**Minimum direct gaps of crystals of space group P6_3/mmc**

We have now calculated the minimum direct gaps for 12 crystals of space group P6_3/mmc, using PBEsol in GPAW, and the results are collected in the table. For the geometry, we relied on structures relaxed earlier with r2SCAN. The mean atomic mass is not a calculated result. It follows directly from the formula.

| crystal | minimum direct gap (eV) | mean atomic mass (u) |
|---|---|---|
| Na3Sb | 0.421 | 48 |
| K3Sb | 0.419 | 60 |
| YInCd2O5 | 0.947 | 57 |
| YGaO3 | 2.841 | 41 |
| C | 4.988 | 12 |
| AlAgSe2 | 0.969 | 73 |
| CsCdBr3 | 2.829 | 97 |
| AlInCd2O5 | 0.152 | 50 |
| AlAgO2 | 2.485 | 42 |
| Si | 1.037 | 28 |
| K3P | 0.326 | 37 |
| ScInCd2O5 | 0.838 | 52 |

Knowing the minimum direct gap of a crystal in this table tells us little about its mean atomic mass.